Computed work function and net spin moment per atom for films that contain iron

In CP2K 2026.2, with LDA, the work function and net spin moment per atom were calculated for 7 films that contain iron, and the table reports the results. The crystal structures had been relaxed with PBE before these calculations.

| crystal | crystal structure | film | work function (eV) | net moment per atom (μB) |
|---|---|---|---|---|
| FeB(001) | Pnma | 4.0 Å | 4.899 | 1.01 |
| FeNi(101) | P4/mmm | 6.2 Å | 4.893 | 1.75 |
| FeCu4(10-11) | R-3m | 6.6 Å | 4.795 | 0.57 |
| Fe2SiGe(100) | P2_1 | 4.6 Å | 4.638 | 1.01 |
| Fe3Ge(111) | Cu3Au type | 4.2 Å | 4.589 | 1.82 |
| Fe4Ag(111) | – | 8 Å, Ag at the surface | 4.555 | 2.09 |
| Mn2FeSn(100) | Ama2 | 4.3 Å | 4.434 | 2.41 |

The work function and the net spin moment per atom tend to move in opposite directions: crystals with a larger work function mostly show a smaller net spin moment per atom. The tendency does not hold for FeB(001) and FeCu4(10-11). Of the two, FeB(001) has the larger work function (4.899 eV against 4.795 eV), while its net spin moment per atom is larger: 1.01 μB against 0.57 μB. With a work function of 4.899 eV for FeB(001) and 4.893 eV for FeNi(101), the two are almost alike in this respect, while their net spin moments per atom of 1.01 μB and 1.75 μB differ clearly.